### Computed change in volume per atom, density of states near the Fermi level and distance to the site's neighbours of fluorine-doped crystals

The table lists change in volume per atom, density of states near the Fermi level and distance to the site's neighbours for 8 fluorine-doped crystals, all calculated with HSE06 in the unnamed code.

| crystal | crystal structure | defect | change in volume (%) | DOS within 0.4 eV of the Fermi level (states/eV per atom) | mean distance to neighbours (Å) |
|---|---|---|---|---|---|
| La2BiO2 | I4/mmm | F-doped, cell of 25 atoms | −1.0 | 0.1 | 2.5007 |
| HfC | rock salt | F-doped, cell of 32 atoms | 0.5 | 0.2 | 2.4535 |
| Nb4O5 | P4_2/nmc | F-doped, cell of 36 atoms | 0.8 | 0.1 | 2.2945 |
| Ba2IrO4 | I4/mmm | F-doped, cell of 35 atoms | 1.0 | 0.3 | 2.2243 |
| Ti2AlN | P6_3/mmc | F-doped, cell of 32 atoms | 0.7 | 0.3 | 2.2192 |
| Ti2O | CdI2 type | F-doped, cell of 27 atoms | 0.9 | 0.3 | 2.2188 |
| NbO | Pm-3m | F-doped, cell of 24 atoms | 1.1 | 0.3 | 2.2134 |
| Ti2N | I4_1/amd | F-doped, cell of 30 atoms | 0.5 | 0.4 | 2.1445 |

F-doped La2BiO2 has the largest distance to the site's neighbours of the set, 2.5007 Å, while the smallest distance to the site's neighbours is that of F-doped Ti2N, 2.1445 Å. Crystals with a larger distance to the site's neighbours tend to have a lower density of states near the Fermi level, though not in every case. An exception is F-doped HfC against F-doped Nb4O5. Its distance to the site's neighbours is larger (2.4535 Å against 2.2945 Å), yet its density of states near the Fermi level is higher (0.2 states/eV per atom against 0.1 states/eV per atom). The 3 crystals that contain titanium have a mean distance to the site's neighbours of 2.1942 Å, against 2.3373 Å for the rest.